# Band gap and volume per atom of crystals that contain hydrogen

The table below lists the band gap and volume per atom of 11 crystals that contain hydrogen, as calculated with r2SCAN+rVV10 in VASP.

```
crystal	structure	band gap (eV)	volume per atom (Å³)
BaHCl	P4/nmm	3.66	22.846
AlSiPbH	P3m1	0.00	18.553
GeH	P-3m1	1.27	17.005
LuHS	P4/nmm	0.66	14.254
HS	wurtzite	0.00	13.212
PdP6H12O4	C2/m	0.00	12.868
CuH4C5SN3	P2_1	1.47	11.104
H4CN2O	P-42_1m	5.53	8.528
GeH4	Cmcm	0.00	8.433
LiHF2	R-3m	9.12	8.095
TiH2	I4/mmm	0.00	7.078
```

The largest volume per atom in this set belongs to BaHCl (22.846 Å³), and the smallest volume per atom belongs to TiH2 (7.078 Å³). Within this set of crystals, the volume per atom does not depend on the band gap in any evident manner.

These calculations leave open whether all the crystals can be made, since some of them have so far existed only on paper.